Below are density of states near the Fermi level, distance to the site's neighbours, change in volume per atom and maximum atomic spin moment of 8 point defects in crystals that contain vanadium. None of the values is measured. They were computed in VASP with PBE.

| crystal | crystal structure | defect | DOS within 0.4 eV of the Fermi level (states/eV per atom) | mean distance to neighbours (Å) | change in volume (%) | max. spin moment of an atom (μB) |
|---|---|---|---|---|---|---|
| V3C2F | P-4m2 | 16.7% Sn | 0.72 | 2.40 | 6.6 | 1.0 |
| VO2 | rutile | 12.5% Bi, +2.4% biaxial strain in the (001) plane | 0.42 | 2.27 | 5.3 | 1.1 |
| VNiSi | P-62m | 11.1% Sb | 0.95 | 2.54 | 3.3 | 0.9 |
| Mg7V | Fm-3m | 14.3% Na | 0.61 | 3.16 | 3.1 | 2.5 |
| VMnAlC | P-6m2 | 12.5% Sn | 0.76 | 2.81 | 1.9 | 1.5 |
| VWC2 | Pmm2 | 12.5% B | 0.71 | 2.21 | 1.3 | 0.1 |
| VSiC2 | P3m1 | Al-doped, cell of 36 atoms | 0.51 | 2.02 | 0.7 | 0.6 |
| VGe3 | Pm-3n | 16.7% Si | 0.62 | 2.94 | -3.1 | 1.5 |

Sorting by maximum atomic spin moment roughly sorts by distance to the site's neighbours too. The crystals with a larger maximum atomic spin moment mostly show a larger distance to the site's neighbours. VO2 with 12.5% Bi and VNiSi with 11.1% Sb form an exception. VO2 with 12.5% Bi has a larger maximum atomic spin moment (1.1 μB against 0.9 μB). Its distance to the site's neighbours is smaller all the same (2.27 Å against 2.54 Å). The maximum atomic spin moment spans from 0.1 μB for VWC2 with 12.5% B to 2.5 μB for Mg7V with 14.3% Na. Mean maximum atomic spin moment: 0.8 μB for the 4 crystals that contain carbon, 1.5 μB for all others.